### Calculated distance to the site's neighbours and maximum gap near the Fermi level of point defects in crystals that contain zinc

The following table gives the distance to the site's neighbours and maximum gap near the Fermi level of 9 point defects in crystals that contain zinc, as calculated with r2SCAN in VASP.

```
crystal     crystal structure                      defect  mean distance to neighbours (Å)  max. gap near the Fermi level (eV)
Ba2ZnGe2O7            P-42_1m  Sb-doped, cell of 24 atoms                             1.97                               1.595
LiZnP            half-Heusler  Mg-doped, cell of 48 atoms                             2.50                               1.581
Mg4Zn3O7                  R3m                     14.3% N                             2.16                               0.969
Zn3SeS2                    Cm                    12.5% Sb                             2.56                               1.372
ZnS               zinc blende   N-doped, cell of 32 atoms                             1.96                               2.581
SrZn2P2                 P-3m1  Au-doped, cell of 30 atoms                             2.58                               0.883
Mg4ZnO5                  C2/m  Ag-doped, cell of 30 atoms                             2.25                               2.228
CaZn2As2                P-3m1  Al-doped, cell of 30 atoms                             2.49                               0.643
Mg6ZnO7                  C2/m  Ga-doped, cell of 42 atoms                             2.13                               3.802
```

The distance to the site's neighbours was largest for Au-doped SrZn2P2, at 2.58 Å, and smallest for N-doped ZnS, at 1.96 Å. Crystals with a larger maximum gap near the Fermi level generally had a smaller distance to the site's neighbours. A comparison of Mg-doped LiZnP and Mg4Zn3O7 with 14.3% N gave a contrary result: Mg-doped LiZnP had a larger maximum gap near the Fermi level (1.581 eV, against 0.969 eV for Mg4Zn3O7 with 14.3% N), but its distance to the site's neighbours was larger (2.50 Å, against 2.16 Å). Separating the 4 crystals that contain oxygen from the others gave a mean distance to the site's neighbours of 2.13 Å for the former and 2.42 Å for the latter. A similar maximum gap near the Fermi level did not imply a similar distance to the site's neighbours: Sb-doped Ba2ZnGe2O7 and Mg-doped LiZnP, with 1.595 eV and 1.581 eV, had a distance to the site's neighbours of 1.97 Å and 2.50 Å respectively.